We ran PBE in Quantum ESPRESSO on 7 crystals that contain nitrogen. What came out is the density and mean nearest-neighbour distance you see in the table.

```
crystal,density (g/cm³),mean nearest-neighbour distance (Å)
YAl10InN12 (P-1),4.7,2.0076
Ba6GeTeN2 (P-6m2),5.2,2.9067
Sc2AlIn3N6 (Pmmm),6.4,2.2464
HfSiGeN4 (Cm),7.0,1.8491
Nb2CN (R-3m),7.9,2.2049
NbN (I4_1md),8.1,2.2245
Zr2Hf3CN4 (R3m),10.8,2.2782
```

Compare the density with the mean nearest-neighbour distance. There's no clear pattern in this table. The density runs from 4.7 g/cm³ for YAl10InN12 up to 10.8 g/cm³ for Zr2Hf3CN4.